We calculated the minimum direct gaps of 6 crystals of space group Immm. The method was PBE+D3(BJ), and the program was Quantum ESPRESSO 7.5. Before these calculations, all structures had been relaxed with PBE. The column for mean atomic mass needs no calculation. The formula of each crystal determines it.

```
crystal   mean atomic mass (u)  minimum direct gap (eV)
K3BrCl2                     45                    4.615
Cs3BrCl2                    92                    4.473
Na3BrCl2                    37                    4.428
Al2BN3                      18                    3.437
Al2GaN3                     28                    2.634
Al2InN3                     35                    2.372
```

In this table, mean atomic mass and minimum direct gap mostly rise together. A few crystals may depart from this. Al2InN3 and Al2BN3 run against this trend. Al2InN3 has the higher mean atomic mass (35 u against 18 u). Yet its minimum direct gap is smaller, at 2.372 eV against 3.437 eV.

The minimum direct gap of K3BrCl2 is the largest in this set, at 4.615 eV. At the other end, Al2InN3 has a minimum direct gap of 2.372 eV. Splitting the table helps here. The 3 crystals that contain chlorine average 4.505 eV in minimum direct gap, and the rest average 2.814 eV.